# Computed Debye temperature and basal-plane lattice thermal conductivity at 300 K for crystals of space group R-3m

The following table contains calculated Debye temperature and basal-plane lattice thermal conductivity at 300 K for 14 crystals of space group R-3m. The calculations were done with PBEsol in GPAW 26.7.0.

```
crystal  elastic Debye temperature (K)  basal-plane lattice thermal conductivity at 300 K (W/(m K))
Ca2AsBr                         267.02                                                          1.7
RbBiSe2                         191.42                                                          1.8
Sr2AsBr                         216.71                                                          1.8
CsLaSe2                         195.09                                                          2.2
RbLuTe2                         177.43                                                          2.4
Sr2PCl                          264.94                                                          2.6
Ca2PCl                          351.77                                                          2.8
CsYSe2                          225.79                                                          2.8
CsScSe2                         247.98                                                          2.8
RbYS2                           308.38                                                          4.8
LiScS2                          487.35                                                          7.6
Li4SeS                          457.27                                                          8.7
ZnSiN2                          764.79                                                         16.5
AlCuO2                          612.06                                                         55.8
```

Crystals with a higher basal-plane lattice thermal conductivity at 300 K tend to have a higher Debye temperature as well, although the trend is not without exceptions. The tendency does not hold for RbLuTe2 and Ca2AsBr. The basal-plane lattice thermal conductivity at 300 K of RbLuTe2 is higher (2.4 W/(m K), against 1.7 W/(m K) for Ca2AsBr). Its Debye temperature is lower (177.43 K, against 267.02 K). I also find the tendency broken for CsYSe2 and Sr2PCl. Here CsYSe2 has a basal-plane lattice thermal conductivity at 300 K of 2.8 W/(m K) and Sr2PCl one of 2.6 W/(m K), so the basal-plane lattice thermal conductivity at 300 K of CsYSe2 is higher, but the Debye temperature of CsYSe2 is lower, at 225.79 K against 264.94 K.